# Table of lattice parameter a, density and band gap for crystals of space group I4/mmm that contain silver

For 7 crystals of space group I4/mmm that contain silver, we calculated the lattice parameter a, density and band gap with vdW-DF-cx, running SIESTA. Here is what came out. We did not calculate the mean atomic mass. It is simply worked out from the formula.

| crystal | a (Å) | density (g/cm³) | mean atomic mass (u) | band gap (eV) |
|---|---|---|---|---|
| Li4AgCl5 | 3.707 | 2.90 | 31.29 | 2.202 |
| Li4AgBr5 | 3.918 | 4.18 | 53.52 | 1.880 |
| Li4AgI5 | 4.217 | 4.82 | 77.01 | 1.524 |
| Li4AgF5 | 3.168 | 3.56 | 23.06 | 0.641 |
| MgAg6 | 2.975 | 9.23 | 95.93 | 0.000 |
| TlAg2Se2 | 4.093 | 7.97 | 115.61 | 0.000 |
| CdAg2 | 3.387 | 10.15 | 109.38 | 0.000 |

As a rough rule here, the higher the density, the smaller the band gap. Li4AgBr5 and Li4AgF5 go against this. The density of Li4AgBr5 is higher (4.18 g/cm³ versus 3.56 g/cm³), but its band gap, 1.880 eV, is larger than the 0.641 eV of Li4AgF5.